# Substitution energy and density of states near the Fermi level in a set of germanium-doped crystals

We consider 13 germanium-doped crystals. Their substitution energy and density of states near the Fermi level were calculated with GPAW at the r2SCAN level and are listed below.

| crystal | crystal structure | defect | substitution energy (eV) | DOS within 0.4 eV of the Fermi level (states/eV per atom) |
|---|---|---|---|---|
| NiPt4Mo2Si5 | Pm | Ge-doped, cell of 24 atoms | 0.42 | 0.433 |
| Y2Ga8Cu | P4/mmm | Ge-doped, cell of 33 atoms | 0.24 | 0.331 |
| MoSiAs | P4/nmm | Ge-doped, cell of 24 atoms | 0.52 | 0.501 |
| Al3Ni | Pmmm | Ge-doped, cell of 32 atoms | 0.60 | 0.363 |
| GaInTe2 | R-3m | Ge-doped, cell of 28 atoms | 0.53 | 0.398 |
| B3PN2 | P3m1 | Ge-doped, cell of 24 atoms | 2.38 | 0.061 |
| Al4NiCu | P3m1 | Ge-doped, cell of 24 atoms | 0.67 | 0.351 |
| Rh2Bi | antifluorite | Ge-doped, cell of 24 atoms | -1.24 | 0.540 |
| TiTaAl12Mo2 | I4/mmm | Ge-doped, cell of 32 atoms | 1.22 | 0.343 |
| CaAl2 | cubic Laves | Ge-doped, cell of 24 atoms | -0.22 | 0.441 |
| Zr6AlSn | Pm-3 | Ge-doped, cell of 32 atoms | -0.43 | 1.157 |
| Al3Cu2 | I4/mmm | Ge-doped, cell of 25 atoms | 0.57 | 0.307 |
| WSi2 | I4/mmm | Ge-doped, cell of 27 atoms | 5.67 | 0.213 |

The highest density of states near the Fermi level is found for Ge-doped Zr6AlSn and the lowest for Ge-doped B3PN2. As the density of states near the Fermi level increases, the substitution energy mostly decreases. Ge-doped Al3Ni and Ge-doped Y2Ga8Cu form an exception: with density of states near the Fermi level values of 0.363 states/eV per atom and 0.331 states/eV per atom, the substitution energy of Ge-doped Al3Ni (0.60 eV) is higher than that of Ge-doped Y2Ga8Cu (0.24 eV). Only neutral defects are treated, and the exchange of atoms is taken with respect to the pure elements.